### Minimum direct gap, ionisation energy and electron affinity for a set of films with (010) faces

This table gives calculated values of minimum direct gap, ionisation energy and electron affinity for 9 films with (010) faces. The calculations were done with HSE06@PBE in GPAW 26.7.0. Note for beginners: the structures were not relaxed with the same method. That step was done beforehand with PBEsol.

| crystal | crystal structure | film | minimum direct gap (eV) | ionisation energy (eV) | electron affinity (eV) |
|---|---|---|---|---|---|
| Pb6SeS5(010) | C2/m | 12.6 Å | 1.446 | 4.8 | 3.4 |
| LaYO3(010) | C2/m | 5.7 Å | 3.875 | 5.0 | 1.2 |
| Sn2PbO3(010) | P2_1/m | 5.9 Å | 2.208 | 5.0 | 3.4 |
| Ga3SbAs2(010) | Cc | 3.6 Å | 2.377 | 5.5 | 3.3 |
| Al3Ga2InAs6(010) | Cm | 12.2 Å | 1.878 | 5.5 | 4.0 |
| Mg3ZnO4(010) | C2/m | 4.5 Å | 2.333 | 5.6 | 3.3 |
| AlGa2As2P(010) | Imm2 | 5.9 Å | 1.320 | 5.8 | 4.8 |
| Nb2O5(010) | Pmmn | 6.4 Å | 4.749 | 7.0 | 3.3 |
| PbF2(010) | Pnma | 5.8 Å | 5.728 | 7.2 | 1.5 |

Of the crystals in the table, PbF2(010) has the largest minimum direct gap, at 5.728 eV, and AlGa2As2P(010) has the smallest, at 1.320 eV. As a rule, crystals with a larger minimum direct gap have a smaller electron affinity, though there are exceptions. Compared with Pb6SeS5(010), Al3Ga2InAs6(010) has the larger minimum direct gap (1.878 eV against 1.446 eV), yet its electron affinity of 4.0 eV is larger than the 3.4 eV of Pb6SeS5(010). Among the crystals in the table, 3 contain gallium. Their mean minimum direct gap is 1.858 eV, whereas the mean for the others is 3.390 eV.